The table below lists the maximum zone-centre phonon frequency without LO shift and mean nearest-neighbour distance of 16 crystals that contain germanium, all calculated with SevenNet-0 in SevenNet.

```
crystal    structure  max. phonon at Γ, no LO shift (cm⁻¹)  mean nearest-neighbour distance (Å)
CdCu2GeO4       I4mm                                   518                                2.031
CoGe           P2_13                                   273                                2.358
CoGe       CsCl type                                   132                                2.525
HfGeO4        P4/nbm                                   768                                1.874
Si5Ge3          Pmm2                                   384                                2.393
TlAgGe2O6        R-3                                   571                                2.033
Pt6SiGe2       P-62m                                   332                                2.491
TiWSi2Ge2       F222                                   299                                2.591
HfGeO4          Pnc2                                   745                                1.900
Pd4SiGe        P-6m2                                   240                                2.564
HfGeO4        I4_1/a                                   727                                1.852
Ge11Sn            Cm                                   203                                2.511
Si3Ge           P3m1                                   392                                2.387
Si2GeN4         Imma                                   896                                1.841
NiPtGe        P4/nmm                                   271                                2.396
Ge2SnO3       I4/mmm                                   584                                2.027
```

The maximum zone-centre phonon frequency without LO shift is highest for Si2GeN4, at 896 cm⁻¹, and lowest for CoGe (CsCl type), at 132 cm⁻¹. There is a general tendency in the table for the maximum zone-centre phonon frequency without LO shift to decrease as the mean nearest-neighbour distance increases. You can see an exception in TiWSi2Ge2 and Ge11Sn: TiWSi2Ge2 has the larger mean nearest-neighbour distance of the two, 2.591 Å compared with 2.511 Å, and still its maximum zone-centre phonon frequency without LO shift (299 cm⁻¹) is higher than that of Ge11Sn (203 cm⁻¹). Compare also Si5Ge3 with CoGe (P2_13). Although Si5Ge3 has the larger mean nearest-neighbour distance, 2.393 Å as opposed to 2.358 Å, the maximum zone-centre phonon frequency without LO shift of Si5Ge3 is higher: 384 cm⁻¹ against 273 cm⁻¹ for CoGe (P2_13). For the 3 crystals in the table that contain hafnium, the maximum zone-centre phonon frequency without LO shift averages 747 cm⁻¹. The other crystals have a mean maximum zone-centre phonon frequency without LO shift of 392 cm⁻¹.